Distance to the site's neighbours and change in volume per atom of point defects in crystals that contain zinc

Let me start with what is in the table: 11 point defects in crystals that contain zinc and their distance to the site's neighbours and change in volume per atom, each value from a UPET 0.3.1 calculation with PET-OMat-S.

| crystal | crystal structure | defect | mean distance to neighbours (Å) | change in volume (%) |
|---|---|---|---|---|
| ZnO | zinc blende | 3.7% N | 1.93 | 0.11 |
| MgZn3O4 | Pmm2 | 25% N | 2.02 | 1.14 |
| MgZnO2 | R-3m | N-doped, cell of 28 atoms | 2.11 | 0.33 |
| Zn4CdSe5 | R3m | S-doped, cell of 30 atoms | 2.49 | −0.97 |
| CdZnS2 | P3m1 | 12.5% Au | 2.49 | −0.83 |
| NaZnP | P4/nmm | Ga-doped, +3% biaxial strain in the (001) plane, cell of 24 atoms | 2.51 | 0.13 |
| Zn2InAgSe4 | Cm | Sn-doped, cell of 32 atoms | 2.67 | 0.52 |
| ZnIn2Se4 | I-4 | Cd-doped, −1% biaxial strain in the (001) plane, cell of 35 atoms | 2.68 | 0.17 |
| Ti2ZnCuSi4 | P-4m2 | 12.5% Ta | 2.78 | 0.55 |
| Zn5Au | P-62m | 3.33% Al | 2.80 | 0.91 |
| Y2Zn17 | R-3m | 2.94% Ni | 2.82 | −0.74 |

Here the distance to the site's neighbours doesn't say much about the change in volume per atom, and the two don't line up in any clear way. Nothing in the table has a distance to the site's neighbours above that of Y2Zn17 with 2.94% Ni, 2.82 Å, or below that of ZnO with 3.7% N, 1.93 Å.